# Table of mean nearest-neighbour distance and minimum direct gap for films with (110) faces

This table gives mean nearest-neighbour distance and minimum direct gap for 17 films with (110) faces, all values calculated with PBEsol in VASP 6.6.1.

| crystal | crystal structure | film | mean nearest-neighbour distance (Å) | minimum direct gap (eV) |
|---|---|---|---|---|
| NbGaO4(110) | C2/m | 7.2 Å | 1.837 | 3.62 |
| ZrO2(110) | I4_1/amd | 7.1 Å | 1.995 | 3.25 |
| MgSiN2(110) | I-42d | 9.8 Å | 1.799 | 2.82 |
| MgSe(110) | zinc blende | 8.4 Å | 2.517 | 2.79 |
| Ti2N2O(110) | Cmc2_1 | 20.5 Å | 1.833 | 2.10 |
| BeTe(110) | zinc blende | 11.9 Å | 2.397 | 2.10 |
| GaAlN2(110) | P4/mmm | 8.3 Å | 2.042 | 1.73 |
| Cd2As2SeO6(110) | – | 11 Å, Se at the surface | 1.847 | 1.62 |
| CdSe(110) | zinc blende | 6.5 Å | 2.593 | 1.46 |
| CdTe(110) | zinc blende | 9.3 Å | 2.769 | 1.43 |
| AlN(110) | rock salt | 8.6 Å | 1.943 | 1.05 |
| Al2SbAs(110) | – | 9 Å, As at the surface | 2.522 | 0.91 |
| Sc3Ga2N5(110) | I4/mmm | 6.6 Å | 2.120 | 0.80 |
| ScIn2N3(110) | – | 11 Å, Sc at the surface | 2.086 | 0.69 |
| HgSe(110) | zinc blende | 6.5 Å | 2.610 | 0.66 |
| MgTe(110) | rock salt | 16.7 Å | 2.854 | 0.48 |
| AgI(110) | rock salt | 6.3 Å | 2.922 | 0.46 |

Among these crystals the minimum direct gap is largest for NbGaO4(110) (3.62 eV) and smallest for AgI(110) (0.46 eV). Crystals with a larger minimum direct gap generally have a smaller mean nearest-neighbour distance. Although the minimum direct gap of MgSe(110) is larger than that of AlN(110) (2.79 eV against 1.05 eV), its mean nearest-neighbour distance is larger (2.517 Å against 1.943 Å). The tendency likewise fails for CdSe(110) and ScIn2N3(110), since CdSe(110) combines the larger minimum direct gap, 1.46 eV against 0.69 eV, with a larger mean nearest-neighbour distance, 2.593 Å against 2.086 Å. The minimum direct gap of MgSiN2(110) (2.82 eV) is close to that of MgSe(110) (2.79 eV), while the mean nearest-neighbour distance is 1.799 Å and 2.517 Å respectively.